The maximum zone-centre phonon frequency without LO shift, formation energy, Young's modulus and Poisson's ratio of crystals that contain iodine from calculation

Listed in the table are the maximum zone-centre phonon frequency without LO shift, formation energy, Young's modulus and Poisson's ratio of 7 crystals that contain iodine, computed with SevenNet-0 using the SevenNet code.

```
crystal     structure  max. phonon at Γ, no LO shift (cm⁻¹)  formation energy (eV/atom)  Young's modulus (GPa)  Poisson's ratio
CsRb3I2Br2     I4/mmm                                    80                      -1.740                   7.79            0.387
Ba2IN            R-3m                                   285                      -1.154                  38.18            0.325
KGeI2Br        P4/mmm                                    64                      -0.990                  24.81            0.277
RbNa2BiI6       Fm-3m                                   128                      -0.886                  18.87            0.350
Bi4AsIO4         C2/m                                   384                      -0.870                  63.01            0.243
FePI           Pmn2_1                                   363                      -0.106                  89.46            0.329
FeAsI          Pmn2_1                                   277                      -0.054                 120.33            0.329
```

- FeAsI stands out with the highest Young's modulus in the table (120.33 GPa), while the lowest Young's modulus belongs to CsRb3I2Br2 (7.79 GPa).
- If you sort the table by formation energy, you will find that a higher formation energy generally means a higher Young's modulus.
- Look at RbNa2BiI6 and Ba2IN to see that the rule is not strict: RbNa2BiI6 has a higher formation energy (-0.886 eV/atom against -1.154 eV/atom), but a lower Young's modulus (18.87 GPa against 38.18 GPa).